**Results table: volume per atom, bulk modulus and Debye temperature of crystals of space group C2/m that contain tin**

For 15 crystals of space group C2/m that contain tin, the volume per atom, bulk modulus and Debye temperature were calculated in UPET at the PET-OMat-S level and are listed below.

```
crystal      volume per atom (Å³)  bulk modulus (GPa)  elastic Debye temperature (K)
Ti5SnN6                    10.180               234.8                         646.71
Zr5SnN6                    12.808               189.2                         499.88
ZrHf2Sn3N8                 13.597               172.9                         478.24
FeRu5Sn6                   19.826               131.2                         327.58
Na2CoSnO4                  11.815                98.0                         488.19
AuPd3Sn4                   21.376                88.4                         167.14
NiSnP2O8                   11.679                84.4                         536.30
V2NiSnO8                   13.099                77.1                         464.22
Ta2NiSnO8                  14.183                72.7                         352.25
Al8Sn3C3                   17.977                70.5                         305.66
Mg3SnPb2Se6                25.099                53.5                         243.69
SiSn                       27.633                53.4                         304.78
Sn6Te3Se2S                 29.708                45.3                         195.71
HfPt2SnS8                  22.192                42.0                         250.67
ZrWSn2Se4S4                26.065                29.6                         209.57
```

- As a general tendency, a larger volume per atom goes with a lower Debye temperature in this table.
- Against the tendency, SiSn shows a larger volume per atom than AuPd3Sn4 (27.633 Å³ vs. 21.376 Å³), while its Debye temperature is higher (304.78 K vs. 167.14 K).
- Splitting the table, the 3 crystals that contain selenium average 26.957 Å³ in volume per atom, while the remaining ones average 16.364 Å³.
- At the top of the volume per atom range sits Sn6Te3Se2S with 29.708 Å³. At the bottom is Ti5SnN6 with 10.180 Å³.